The entries in the table are the electronic permittivity, longitudinal speed of sound and Young's modulus of 12 crystals that contain germanium, computed with r2SCAN in the unnamed code.

| crystal | structure | electronic relative permittivity | longitudinal speed of sound (km/s) | Young's modulus (GPa) |
|---|---|---|---|---|
| Si7GeC8 | P3m1 | 6.7 | 11.6 | 456 |
| Si5GeN8 | I-4 | 4.5 | 10.9 | 388 |
| GeC | P3m1 | 7.6 | 8.3 | 380 |
| Sc2SiGeO7 | Cm | 3.4 | 8.0 | 173 |
| Ge3N4 | P6_3/m | 4.8 | 7.7 | 230 |
| SiGeN2O | P2_1 | 3.5 | 7.5 | 194 |
| Sr2HfGeO6 | Fm-3m | 4.0 | 6.9 | 284 |
| Ge2SnN4 | P2_1/m | 5.2 | 6.7 | 163 |
| SiGe | zinc blende | 12.9 | 6.6 | 153 |
| Sr4GeSnO8 | C2/m | 3.7 | 6.4 | 192 |
| Th2SiGeO8 | I-4m2 | 3.6 | 6.0 | 155 |
| Ge3SnSe8 | C2 | 6.5 | 2.7 | 28 |

Of the crystals listed, SiGe has the highest electronic permittivity, 12.9, and Sc2SiGeO7 the lowest, 3.4. Between the longitudinal speed of sound and the electronic permittivity there is no clear relation in this table. The 5 crystals that contain oxygen have a mean electronic permittivity of 3.6, compared with 6.9 for the rest.

Calculations of this kind cannot tell us whether all of these crystals can actually be made, and some of them exist only on paper.